The table below lists the density of states near the Fermi level, degree of spin polarisation near the Fermi level and maximum atomic spin moment of 9 crystals of three elements, which I calculated with revPBE in Quantum ESPRESSO 7.5. All structures had been relaxed with PBE first, and the calculations here were done on those.

| crystal | structure | DOS within 0.2 eV of the Fermi level (states/eV per atom) | degree of spin polarisation (%) | max. spin moment of an atom (μB) |
|---|---|---|---|---|
| VFe2Sn | Heusler | 1.06 | 58.3 | 0.78 |
| AlCoNi | half-Heusler | 1.54 | 67.1 | 0.90 |
| VCo2Sn | Heusler | 0.97 | 83.8 | 1.10 |
| CrAlNi6 | P4/mmm | 1.17 | 63.0 | 1.69 |
| Co2NiRh | Pmm2 | 0.97 | 46.2 | 1.94 |
| ZrFePd | Imma | 1.08 | 39.8 | 2.34 |
| CaFeO2 | P4/mmm | 0.45 | 64.2 | 2.67 |
| LaFeO3 | cubic perovskite | 0.44 | 52.0 | 2.68 |
| FePbO2 | P4/mmm | 0.55 | 73.3 | 2.75 |

Across these crystals, knowing the maximum atomic spin moment told little about the degree of spin polarisation near the Fermi level. The lowest degree of spin polarisation near the Fermi level belonged to ZrFePd (39.8 %) and the highest degree of spin polarisation near the Fermi level to VCo2Sn (83.8 %).